**Calculated entropy at 298 K and isotopically pure lattice thermal conductivity at 300 K for crystals of three elements**

This entry gives entropy at 298 K and isotopically pure lattice thermal conductivity at 300 K for 6 crystals of three elements. The values come from PBEsol calculations in Quantum ESPRESSO. Unlike the other columns, the mean atomic mass is derived from the formula.

| crystal | entropy at 298 K (J/(K·mol of atoms)) | lattice thermal conductivity at 300 K, single isotopes (W/(m K)) | mean atomic mass (u) |
|---|---|---|---|
| AlInAs2 (P-4m2) | 33 | 20.0 | 73 |
| KTlO2 (R-3m) | 29 | 4.5 | 69 |
| CaSiO3 (R-3c) | 20 | 5.1 | 23 |
| MgZnO2 (R-3m) | 19 | 10.7 | 30 |
| CaMg3O4 (Pm-3m) | 18 | 14.1 | 22 |
| ScAlN2 (P3m1) | 14 | 68.7 | 25 |

There is a tendency here. Crystals with a higher entropy at 298 K usually have a higher mean atomic mass. CaSiO3 goes against this: its entropy at 298 K is higher than that of MgZnO2 (20 J/(K·mol of atoms) against 19 J/(K·mol of atoms)), yet its mean atomic mass is lower (23 u against 30 u). The highest entropy at 298 K is that of AlInAs2, at 33 J/(K·mol of atoms). The lowest entropy at 298 K is that of ScAlN2, at 14 J/(K·mol of atoms).